Calculations with PET-MAD-S 1.6 in UPET 0.3.1 provide the densities of 20 crystals that contain oxygen, which are set out in the table below. The mean atomic mass listed in the table is not a result of the calculations but follows directly from the chemical formula.

| crystal | mean atomic mass (u) | density (g/cm³) |
|---|---|---|
| KSrCO3F (P-6m2) | 29 | 3.055 |
| Zn2P2O7 (C2/m) | 28 | 4.285 |
| Al3GaO6 (R32) | 25 | 4.654 |
| Ba2MgGe2O7 (P-42_1m) | 46 | 4.726 |
| Cs2TiGe3O9 (P6_3/m) | 45 | 4.761 |
| BaCaTi2O6 (P4/mmm) | 37 | 5.082 |
| LiGaO2 (R-3m) | 27 | 5.130 |
| SnSiO4 (I4_1/amd) | 35 | 5.499 |
| WSbO5 (Pnma) | 55 | 5.519 |
| GaInO3 (C2/m) | 47 | 6.279 |
| MgCdWMoO8 (P2) | 45 | 6.437 |
| BaSrHfTiO6 (F-43m) | 55 | 6.853 |
| HfSiO4 (I4_1/amd) | 45 | 6.944 |
| CaCd3O4 (Pm-3m) | 55 | 6.953 |
| Ba2ZrHfO6 (Fm-3m) | 64 | 7.233 |
| CoAgO2 (R-3m) | 50 | 7.613 |
| TaAlO4 (P-4m2) | 45 | 7.644 |
| Zr2HfO6 (Immm) | 51 | 7.753 |
| Ba2Tl2CuO6 (I4/mmm) | 77 | 7.981 |
| Tl2CuPb2O6 (I4/mmm) | 89 | 10.005 |

The density and the mean atomic mass broadly move together in this set, so that crystals with a higher density mostly show a higher mean atomic mass as well. TaAlO4 runs against this tendency: its density of 7.644 g/cm³ is higher than that of WSbO5 (5.519 g/cm³), yet its mean atomic mass, 45 u, is lower than the 55 u found for WSbO5. The volume per atom of WSbO5, 16.58 Å³, exceeds that of TaAlO4, 9.85 Å³, by enough to make WSbO5 the less dense crystal, even though its atoms are heavier on average. Of all the crystals listed, Tl2CuPb2O6 shows the highest density (10.005 g/cm³), while the lowest density belongs to KSrCO3F (3.055 g/cm³).